## Band gap and transverse speed of sound of crystals of space group C2/m

Below are 18 crystals of space group C2/m. We calculated their band gap and transverse speed of sound with PBE, using VASP.

| crystal | band gap (eV) | transverse speed of sound (km/s) |
|---|---|---|
| Sc4AlN5 | 0.2 | 6.0 |
| YSc5N6 | 0.0 | 5.6 |
| YSc2AlN4 | 0.4 | 5.2 |
| Sc4AlInN6 | 0.9 | 5.1 |
| Si | 0.3 | 5.0 |
| WMoSi4 | 0.0 | 4.8 |
| Sc3AlIn2N6 | 1.6 | 4.4 |
| Mg4HfSiO8 | 3.3 | 4.0 |
| YScIn2N4 | 1.7 | 3.6 |
| CaMg2AsN | 0.6 | 3.0 |
| Ba2TaBiO6 | 2.5 | 2.4 |
| NiCu2Pt | 0.0 | 2.3 |
| Mg3SbAs | 0.4 | 2.2 |
| Mg3SnPb2Se6 | 0.7 | 2.2 |
| ZnAg2SnO4 | 0.2 | 2.2 |
| Ca4TeCI2 | 0.9 | 2.2 |
| RbKLa2Te4 | 1.7 | 1.7 |
| NiBi2 | 0.0 | 1.3 |

The transverse speed of sound spans from 1.3 km/s for NiBi2 to 6.0 km/s for Sc4AlN5. Plot band gap against transverse speed of sound for these crystals. The points show no clear pattern.

Whether all of these crystals can be made is not clear from these calculations. Some of them exist only on paper.